Calculated values of lattice parameter a and minimum optical phonon frequency, crystals of space group I-4m2 that contain tellurium

For 6 crystals of space group I-4m2 that contain tellurium, the lattice parameter a and minimum optical phonon frequency were calculated with PBE in the unnamed code. The results are given below.

```
crystal    a (Å)  min. optical phonon at Γ (cm⁻¹)
GeBiSbTe4   6.18                          -111.79
GeBi2Te4    6.24                           -95.67
Zn3TeS2     4.04                            60.18
Hg3TeS2     4.41                            16.20
PbBi2Te4    6.39                           -66.83
Zn2CdTe3    4.47                            40.15
```

Crystals with a higher minimum optical phonon frequency tend to have a smaller lattice parameter a, though not without exception. Compare PbBi2Te4 and GeBiSbTe4: the minimum optical phonon frequency is -66.83 cm⁻¹ for PbBi2Te4 and -111.79 cm⁻¹ for GeBiSbTe4, so PbBi2Te4 has the higher minimum optical phonon frequency. Its lattice parameter a is nevertheless larger, at 6.39 Å against 6.18 Å.

The table reports imaginary phonon frequencies as negative values. A structure with one or more of these is not stable in this form.